Calculated band gap and surface energy of films that contain zinc

Each row is one of 10 films that contain zinc, and the columns give its band gap and surface energy as calculated with PBEsol using VASP 6.6.1.

```
crystal          crystal structure    film  band gap (eV)  surface energy (J/m²)
MgZn2O3(010)                  Imm2   9.7 Å           1.73                  1.073
LaZnPd2(10-10)            P6_3/mmc   3.8 Å           0.00                  1.515
Ta2ZnO6(001)              P4_2/mnm  18.3 Å           2.36                  2.034
ZnCl2(110)                   I-42d   9.7 Å           3.73                  0.272
ZnSiP2(11-20)                  R3m   5.7 Å           0.00                  0.769
ScZnAlO4(11-20)                R3m   6.4 Å           3.15                  1.203
ZnP2(001)                 P4_12_12   9.2 Å           1.37                  0.605
ZnCu5(10-10)                 P-3m1   6.6 Å           0.00                  1.615
Mg2ZnSi2(001)                 P2/c  10.0 Å           0.00                  0.811
ZnCu6(100)                    C2/m   5.1 Å           0.00                  1.860
```

The surface energy ranges from 0.272 J/m² for ZnCl2(110) up to 2.034 J/m² for Ta2ZnO6(001). The surface energy does not follow the band gap in any clear way here.